Density, product of resistivity and mean free path and Drude plasma energy for a set of elemental crystals

I run WC calculations in SIESTA for 9 elemental crystals, and the table shows the resulting density, product of resistivity and mean free path and Drude plasma energy.

```
crystal,density (g/cm³),resistivity × mean free path (×10⁻¹⁶ Ω m²),Drude plasma energy (eV)
Ca (fcc),1.683,11.142,4.43
Mg (hcp),1.791,9.620,7.72
Y (fcc),4.815,10.222,4.47
La (fcc),6.722,7.439,5.91
Zr (fcc),6.760,5.700,6.87
Zn (hcp),8.059,9.091,9.36
Ag (hcp),10.600,8.300,9.18
Ag (fcc),10.616,8.390,9.29
Pt (fcc),21.418,3.497,8.70
```

- As a rule, though not a strict one, a crystal with a higher Drude plasma energy also has a higher density.
- Zn and Pt go against this: Zn has the higher Drude plasma energy (9.36 eV against 8.70 eV), yet its density is lower, 8.059 g/cm³ against 21.418 g/cm³.
- Pt has the highest density in the table, 21.418 g/cm³, and Ca the lowest, 1.683 g/cm³.